We begin with a table of 15 crystals that contain carbon and their formation energy and mean nearest-neighbour distance. The values come from calculations with r2SCAN, carried out in VASP.

```
crystal,structure,formation energy (eV/atom),mean nearest-neighbour distance (Å)
Si2SnC2,Cm,0.562,1.932
Ti3GeSnC3,P4/mmm,0.056,2.267
TiRu2CN2,I4/mmm,0.009,2.074
Mo2SiC,R-3m,-0.060,2.259
Ti3Ge3SnC,Cm,-0.103,2.272
HfSi2C3,P3m1,-0.198,1.928
Ta3NbW2C6,P-62m,-0.244,2.231
NbGaCS,R3m,-0.343,2.242
Lu3AlC,Pm-3m,-0.601,2.560
CO2,P6_422,-0.668,1.387
Sc2BC2,I4/mmm,-0.755,1.780
Sc4C3N,Pm-3m,-0.765,2.322
AlWCO,P3m1,-0.804,1.909
Zr6C5N,P-3m1,-1.254,2.322
ZrHfCN,P4/mmm,-1.629,2.305
```

The formation energy of Si2SnC2, 0.562 eV/atom, is the highest in the table, while that of ZrHfCN, -1.629 eV/atom, is the lowest. No clear connection between the mean nearest-neighbour distance and the formation energy can be seen among the crystals listed. The mean nearest-neighbour distance is almost the same for Ti3Ge3SnC and ZrHfCN, at 2.272 Å and 2.305 Å. Their formation energies, -0.103 eV/atom and -1.629 eV/atom, differ clearly.